Films with (10-10) faces and their calculated surface energy and work function

The table lists the surface energy and work function of 16 films with (10-10) faces, as calculated with PBE in Quantum ESPRESSO.

```
crystal           crystal structure    film  surface energy (J/m²)  work function (eV)
FePd(10-10)                    R-3m   3.9 Å                    1.6                 4.5
Zr3CN2(10-10)                 P-3m1  11.4 Å                    2.6                 3.6
ZrHf2C3(10-10)                P-3m1  11.4 Å                    3.8                 3.8
Al5Mo(10-10)                 P6_322   4.3 Å                    1.8                 4.4
TaNb3V2N6(10-10)              P-62m   4.3 Å                    2.7                 3.8
CoGe2(10-10)              CdI2 type  13.1 Å                    0.5                 4.3
TiO(10-10)                    P-62m  11.6 Å                    1.9                 3.6
Zn(10-10)                       hcp  13.8 Å                    0.6                 4.1
NiTe2(10-10)              CdI2 type   6.7 Å                    0.4                 4.9
TiAlC2(10-10)                  R-3m   5.3 Å                    2.1                 3.8
AlCo(10-10)                    R-3m   4.7 Å                    1.5                 4.3
MnFeTe2(10-10)                P-3m1   7.2 Å                    0.5                 4.5
LaY(10-10)                     R-3m   6.4 Å                    0.9                 3.0
MoGe(10-10)                  P6/mmm  10.9 Å                    1.7                 4.2
NiS(10-10)                NiAs type   9.0 Å                    0.4                 5.4
Ti2O(10-10)               CdI2 type  15.5 Å                    2.6                 3.6
```

Among the crystals listed, NiS(10-10) has the largest work function, at 5.4 eV, and LaY(10-10) the smallest, at 3.0 eV. The surface energy is mostly lower where the work function is larger. This tendency is not followed by ZrHf2C3(10-10) and LaY(10-10). Although ZrHf2C3(10-10) has the larger work function (3.8 eV against 3.0 eV), its surface energy is higher (3.8 J/m² against 0.9 J/m²). A mean work function of 3.7 eV is found for the 3 crystals that contain titanium, compared with 4.2 eV for the remainder.